### Longitudinal speed of sound and shear modulus for a set of crystals with the zinc-blende structure

This table contains the longitudinal speed of sound and shear modulus of 11 crystals with the zinc-blende structure. All values were obtained from calculations with PW91 in VASP.

```
crystal	longitudinal speed of sound (km/s)	shear modulus (GPa)
SiC	12.1	188
AlN	10.6	122
BAs	7.7	125
SiGe	6.2	55
AlAs	5.8	40
GaAs	4.8	41
CdS	4.1	17
CuCl	3.9	11
InAs	3.9	25
CuI	3.2	15
HgS	3.2	15
```

As a general tendency, rather than a rule, the crystals with a higher shear modulus are also those with a higher longitudinal speed of sound. Compared with CuCl, CuI has the higher shear modulus (15 GPa against 11 GPa) and nevertheless the lower longitudinal speed of sound (3.2 km/s against 3.9 km/s), contrary to the tendency.

Replacing one element by the next member of its group, as in BAs 125 GPa, AlAs 40 GPa, GaAs 41 GPa, InAs 25 GPa, does not move the shear modulus steadily in one direction. Of the crystals in the table, SiC has the highest shear modulus (188 GPa) and CuCl the lowest (11 GPa).